## Table of calculated change in volume per atom and density of states near the Fermi level: point defects in crystals that contain aluminium

This memo collects calculated change in volume per atom and density of states near the Fermi level for 10 point defects in crystals that contain aluminium. The calculations were run with PBEsol in GPAW.

| crystal | crystal structure | defect | change in volume (%) | DOS within 0.4 eV of the Fermi level (states/eV per atom) |
|---|---|---|---|---|
| Al3GaNi4 | P4/mmm | 16.7% In | 3.40 | 0.44 |
| SrAl2 | cubic Laves | 25% Ba | 1.79 | 0.52 |
| BaAlSi | P-6m2 | 12.5% Ga | 1.07 | 0.54 |
| Al6Ag | R-3 | Mg-doped, cell of 28 atoms | 0.82 | 0.38 |
| ZrAl3 | I4/mmm | 8.33% Zn | −0.44 | 0.28 |
| Al5Cu | P-3m1 | Mn-doped, cell of 24 atoms | −0.44 | 0.44 |
| TiNbAlC | P-3m1 | Mo-doped, cell of 32 atoms | −0.65 | 0.37 |
| HfAl3 | I4/mmm | 10% Ta | −0.75 | 0.29 |
| SrAl4 | I4/mmm | 12.5% Ge | −0.76 | 0.36 |
| SrAl2Ga2 | C2/m | 25% La | −1.13 | 0.31 |

The change in volume per atom and the density of states near the Fermi level mostly move in the same direction. A crystal with a larger change in volume per atom usually also has a higher density of states near the Fermi level. One exception: ZrAl3 with 8.33% Zn has a larger change in volume per atom than SrAl4 with 12.5% Ge (−0.44 % against −0.76 %), while the density of states near the Fermi level of ZrAl3 with 8.33% Zn is lower (0.28 states/eV per atom against 0.36 states/eV per atom). Another exception is Al3GaNi4 with 16.7% In compared with BaAlSi with 12.5% Ga. The change in volume per atom of Al3GaNi4 with 16.7% In is larger, at 3.40 % versus 1.07 %, but its density of states near the Fermi level (0.44 states/eV per atom) is lower than that of BaAlSi with 12.5% Ga (0.54 states/eV per atom).